## Substitution energy, change in volume per atom and distance to the site's neighbours for a set of silver-doped crystals that contain indium

Calculated with MACE-MPA-0 in MACE, the substitution energy, change in volume per atom and distance to the site's neighbours of 6 silver-doped crystals that contain indium are summarized in the following table.

| crystal | crystal structure | defect | substitution energy (eV) | change in volume (%) | mean distance to neighbours (Å) |
|---|---|---|---|---|---|
| CaIn2O4 | spinel | Ag-doped, cell of 28 atoms | 6.290 | −0.2 | 2.290 |
| InPt3 | Cu3Au type | Ag-doped, cell of 32 atoms | 1.771 | −0.6 | 2.859 |
| In2Au | antifluorite | Ag-doped, cell of 24 atoms | 0.635 | 0.1 | 2.899 |
| In2AuSn2 | C222 | Ag-doped, cell of 30 atoms | 0.554 | 0.1 | 2.930 |
| InPd | CsCl type | Ag-doped, cell of 32 atoms | 0.253 | −0.3 | 2.910 |
| In | bcc | Ag-doped, cell of 32 atoms | 0.212 | −1.1 | 3.115 |

Across the table, distance to the site's neighbours and substitution energy broadly move in opposite directions. One departure from this trend involves Ag-doped In2AuSn2 and Ag-doped InPd: although the distance to the site's neighbours of Ag-doped In2AuSn2 is larger (2.930 Å versus 2.910 Å), its substitution energy, 0.554 eV, is higher than that of Ag-doped InPd, 0.253 eV. Among the crystals listed, the largest distance to the site's neighbours is found for Ag-doped In, at 3.115 Å, while Ag-doped CaIn2O4 has the smallest, at 2.290 Å. The defects are neutral, and their energies refer to atoms exchanged with the pure elements.